Table of density of states near the Fermi level, band gap and volume per atom for crystals that contain lithium

The table below lists density of states near the Fermi level, band gap and volume per atom for 16 crystals that contain lithium, calculated with PBE in VASP 6.6.1.

| crystal | DOS within 0.2 eV of the Fermi level (states/eV per atom) | band gap (eV) | volume per atom (Å³) |
|---|---|---|---|
| LiNiAsO4 (I-4) | 0.75 | 0.000 | 13.2 |
| LiPtF6 (R-3) | 1.01 | 0.000 | 13.2 |
| Li4Cu2GeSb (P-4m2) | 0.22 | 0.000 | 14.5 |
| LiTiPt2 (Heusler) | 0.68 | 0.000 | 14.6 |
| LiAu (CsCl type) | 0.24 | 0.000 | 15.2 |
| Li3Mn2Zn3 (P4mm) | 0.63 | 0.000 | 15.2 |
| Li2InPt (F-43m) | 0.36 | 0.000 | 16.2 |
| LiZrNbCu (Pmm2) | 0.83 | 0.000 | 16.6 |
| Li2Mg3As2S (P4/mmm) | 0.19 | 0.000 | 18.1 |
| LiInCuS3 (Imm2) | 0.42 | 0.000 | 19.3 |
| LiDyS2 (R-3m) | 1.18 | 0.000 | 20.4 |
| Li2GaPTe (P4/mmm) | 0.26 | 0.000 | 20.5 |
| Li2LaSn (Heusler) | 0.36 | 0.000 | 21.7 |
| Li2LaPb (Heusler) | 0.41 | 0.000 | 22.6 |
| LiMgBi (half-Heusler) | 0.27 | 0.000 | 23.5 |
| Li3La (Cu3Au type) | 1.61 | 0.000 | 27.2 |

Density of states near the Fermi level does not follow volume per atom in any clear way across this table. Averaged over the 3 crystals that contain lanthanum, volume per atom is 23.8 Å³. Over the other crystals it is 17.0 Å³. For LiDyS2 and Li2GaPTe, volume per atom is nearly equal at 20.4 Å³ and 20.5 Å³, while density of states near the Fermi level differs clearly, 1.18 states/eV per atom against 0.26 states/eV per atom.